Crystals that contain iodine: volume per atom and density

What follows is a table of volume per atom and density for 9 crystals that contain iodine, computed with PBE in VASP. The column for mean atomic mass doesn't depend on the calculations at all, only on the formula.

| crystal | structure | volume per atom (Å³) | density (g/cm³) | mean atomic mass (u) |
|---|---|---|---|---|
| KI | P-3m1 | 46.7 | 2.95 | 83 |
| K2ICl | R-3m | 39.0 | 2.56 | 60 |
| CrI | P6/mmm | 35.7 | 4.16 | 89 |
| NaBI4 | P4/mmm | 35.0 | 4.28 | 90 |
| Sc3I2 | R-3c | 28.5 | 4.54 | 78 |
| Na4ICl3 | P1 | 26.4 | 2.56 | 41 |
| Cu2IBr | Ima2 | 25.9 | 5.36 | 83 |
| Ta3I2 | R-3c | 23.7 | 11.18 | 159 |
| Pt2I | I4/mmm | 19.2 | 14.94 | 172 |

By and large, the density is lower for crystals whose volume per atom is larger. Not every crystal follows the trend. For CrI the volume per atom is 35.7 Å³, larger than the 26.4 Å³ of Na4ICl3, and still its density (4.16 g/cm³) is higher than that of Na4ICl3 (2.56 g/cm³). Density is mean atomic mass over volume per atom. For CrI the mass is 89 u, for Na4ICl3 it is 41 u, and this gap is large enough that CrI is the denser crystal despite its larger volume per atom. For Pt2I the volume per atom is 19.2 Å³, the smallest in the set, whereas KI reaches 46.7 Å³, the largest.